The table below lists the formation energy, volume per atom and density of 17 crystals of three elements, calculated with PBE in VASP. The formula alone determines the mean atomic mass, so that column is not a result of the calculations.

| crystal | mean atomic mass (u) | formation energy (eV/atom) | volume per atom (Å³) | density (g/cm³) |
|---|---|---|---|---|
| Cu4SnSb10 (R3m) | 106.03 | 0.160 | 33.1 | 5.325 |
| Ge6SnPb (Pm) | 95.21 | 0.117 | 27.7 | 5.699 |
| Al3Sb2N (P3m1) | 56.41 | 0.006 | 23.0 | 4.078 |
| Ga3Sb4As7 (R3m) | 87.19 | -0.040 | 30.2 | 4.792 |
| AgAuSn2 (P3m1) | 135.56 | -0.094 | 23.9 | 9.438 |
| Ge6Se5S (P2/m) | 71.89 | -0.207 | 22.3 | 5.361 |
| Ta2SiGe3 (Amm2) | 101.31 | -0.214 | 16.0 | 10.487 |
| RbAgSe (half-Heusler) | 90.77 | -0.368 | 32.3 | 4.667 |
| Al5As2N3 (I-4m2) | 32.68 | -0.722 | 14.7 | 3.685 |
| K3BiS4 (Cmc2_1) | 56.81 | -0.758 | 31.3 | 3.017 |
| Mg7SiN6 (Ibam) | 20.16 | -0.810 | 11.6 | 2.891 |
| CdCoO3 (R-3) | 43.87 | -0.951 | 11.3 | 6.449 |
| Zr3HfS8 (Pmmm) | 59.05 | -1.258 | 20.4 | 4.816 |
| Zr4AlN3 (P6_3/mmc) | 54.24 | -1.453 | 14.3 | 6.297 |
| GaAsO4 (P3_121) | 34.77 | -1.475 | 14.7 | 3.936 |
| MgSb2O6 (Cmmm) | 40.42 | -1.704 | 11.8 | 5.673 |
| NbVO5 (Cc) | 31.98 | -2.464 | 11.7 | 4.553 |

Cu4SnSb10 has the largest volume per atom, 33.1 Å³, and CdCoO3 the smallest, 11.3 Å³. As a rule, the larger the volume per atom, the higher the mean atomic mass, though not without exceptions.

One pair that goes against it is K3BiS4 (volume per atom 31.3 Å³, mean atomic mass 56.81 u) and Ta2SiGe3 (volume per atom 16.0 Å³, mean atomic mass 101.31 u). K3BiS4 has the larger volume per atom, yet its mean atomic mass is lower. Take the 4 crystals that contain oxygen. Their mean volume per atom is 12.4 Å³, against 23.1 Å³ for the others.